# Effective hole mass, effective electron mass and minimum direct gap across crystals that contain silicon

This table lists 8 crystals that contain silicon. For each one it gives the effective hole mass, effective electron mass and minimum direct gap. All values were calculated with mBJ in VASP. Before these runs, the structures had already been relaxed, using LDA.

```
crystal    structure  hole mass (mₑ)  electron mass (mₑ)  minimum direct gap (eV)
Hf5SiN8          I-4             6.4               1.076                     2.61
SiGePb2O8       C2/m             3.4               0.202                     1.16
Zr2SiGeO8       C2/m             2.1               0.586                     2.80
Hf2SiGeO8       C2/m             2.0               0.497                     3.55
TiSiO4          Cmmm             1.9               1.119                     2.23
SiGeSn2O8       C2/m             1.7               0.311                     3.36
SnSiO3          Amm2             1.2               0.459                     3.62
SiSnC3           R3m             0.4               0.203                     0.52
```

The minimum direct gap runs from 0.52 eV for SiSnC3 up to 3.62 eV for SnSiO3. What about the effective electron mass and the minimum direct gap? In this table I don't see a clear link between them.